Calculated electron affinity, surface energy and band gap of films with (110) faces

The table below lists the electron affinity, surface energy and band gap of 8 films with (110) faces, all calculated with PBE in PySCF.

| crystal | crystal structure | film | electron affinity (eV) | surface energy (J/m²) | band gap (eV) |
|---|---|---|---|---|---|
| BP(110) | zinc blende | 20.9 Å | 5.094 | 2.0 | 0.435 |
| GaN(110) | zinc blende | 4.8 Å | 4.366 | 1.8 | 1.192 |
| AlAs(110) | zinc blende | 8.1 Å | 4.035 | 0.7 | 1.220 |
| HfSiTe4(110) | Cmc2_1 | 11.4 Å | 4.236 | 0.6 | 0.499 |
| PbSe(110) | rock salt | 8.8 Å | 3.596 | 0.3 | 1.119 |
| PbS(110) | rock salt | 4.2 Å | 3.078 | 0.2 | 1.754 |
| CsAu(110) | CsCl type | 15.5 Å | 2.527 | 0.1 | 1.225 |
| HgTe(110) | zinc blende | 4.7 Å | 3.496 | 0.1 | 1.598 |

The band gap ranges from 0.435 eV for BP(110) to 1.754 eV for PbS(110). In general, the electron affinity is smaller where the band gap is larger, with some exceptions. Not every pair follows this rule. With 1.192 eV against 0.499 eV, GaN(110) has a larger band gap than HfSiTe4(110), but its electron affinity is larger: 4.366 eV compared with 4.236 eV.